# Density of states near the Fermi level and net spin moment per atom of films with (110) faces

We ran LDA calculations in FLEUR MaX-R8.1 for 11 films with (110) faces. The table shows the resulting density of states near the Fermi level and net spin moment per atom. The structures were relaxed beforehand with PBEsol.

<table>
<tr><th>crystal</th><th>crystal structure</th><th>film</th><th>DOS within 0.2 eV of the Fermi level (states/eV per atom)</th><th>net moment per atom (μB)</th></tr>
<tr><td>MnAlNi2(110)</td><td>–</td><td>8 Å, Mn at the surface</td><td>0.650</td><td>1.005</td></tr>
<tr><td>MnZn(110)</td><td>CsCl type</td><td>10.4 Å</td><td>0.875</td><td>1.490</td></tr>
<tr><td>Fe2CoNi(110)</td><td>P4/mmm</td><td>8.1 Å</td><td>0.942</td><td>1.946</td></tr>
<tr><td>Co(110)</td><td>–</td><td>9 Å, Co at the surface</td><td>1.181</td><td>1.650</td></tr>
<tr><td>NiAu2(110)</td><td>–</td><td>9 Å, Ni at the surface</td><td>1.215</td><td>0.172</td></tr>
<tr><td>AlCo2Pt(110)</td><td>–</td><td>8 Å, Pt at the surface</td><td>1.300</td><td>0.513</td></tr>
<tr><td>Co5Ni2(110)</td><td>–</td><td>9 Å, Ni at the surface</td><td>1.306</td><td>1.365</td></tr>
<tr><td>CoNi(110)</td><td>P4/mmm</td><td>6.9 Å</td><td>1.380</td><td>1.190</td></tr>
<tr><td>FeRh2(110)</td><td>–</td><td>8 Å, Fe at the surface</td><td>1.457</td><td>1.151</td></tr>
<tr><td>Ni2AuPt(110)</td><td>–</td><td>8 Å, Au at the surface</td><td>1.579</td><td>0.368</td></tr>
<tr><td>HoSb(110)</td><td>rock salt</td><td>4.3 Å</td><td>9.089</td><td>1.923</td></tr>
</table>

We see no clear link between the density of states near the Fermi level and the net spin moment per atom here.